**Crystals that contain silver: volume per atom, effective electron mass and formation energy**

Table 1 lists the volume per atom, effective electron mass and formation energy of 10 crystals that contain silver, calculated at the PBEsol level with GPAW 26.7.0.

```
crystal	structure	volume per atom (Å³)	electron mass (mₑ)	formation energy (eV/atom)
LaYAg2W4O16	C2	13.03	1.291	-2.29
Ag3AsO3	R3c	13.80	1.151	-0.52
LiAgS2	Pnnm	17.96	0.463	-0.43
Al2GaAg3S6	P31m	18.10	0.365	-0.63
CsRb3Ag2Bi2F12	P-4m2	19.78	0.687	-2.23
Ag2HgGeS4	I-4	22.58	0.058	-0.25
NaAgBr2	P3m1	24.42	0.265	-1.02
Ag2SnBr6	Fm-3m	28.68	0.457	-0.32
MgAg2SiTe4	I-4	30.25	0.101	-0.23
Rb5AgTe3	P-62m	47.31	0.243	-0.75
```

Among the crystals listed, the largest volume per atom is found for Rb5AgTe3, at 47.31 Å³, while LaYAg2W4O16 has the smallest, at 13.03 Å³. With few exceptions, the effective electron mass is smaller where the volume per atom is larger. For Ag2SnBr6 and Ag2HgGeS4, the trend does not hold: the volume per atom is 28.68 Å³ for Ag2SnBr6 and 22.58 Å³ for Ag2HgGeS4, whereas the effective electron mass is 0.457 mₑ and 0.058 mₑ, respectively, so the effective electron mass of Ag2SnBr6 is larger.